**Lattice parameter a and formation energy across crystals of space group R-3m that contain silicon**

Below are lattice parameter a and formation energy of 7 crystals of space group R-3m that contain silicon, calculated with WC using SIESTA.

```
crystal  a (Å)  formation energy (eV/atom)
Si7C     3.769                        0.43
CoNiSi4  3.787                       −0.51
NiRuSi4  3.875                       −0.36
Si7Ge    3.885                        0.01
Si7Sn    3.896                        0.08
NiPdSi4  3.941                       −0.30
SiGe     3.945                        0.02
```

At 3.945 Å, the lattice parameter a of SiGe is the largest here. The lattice parameter a of Si7C, 3.769 Å, is the smallest. I see no consistent link between the formation energy and the lattice parameter a in these data.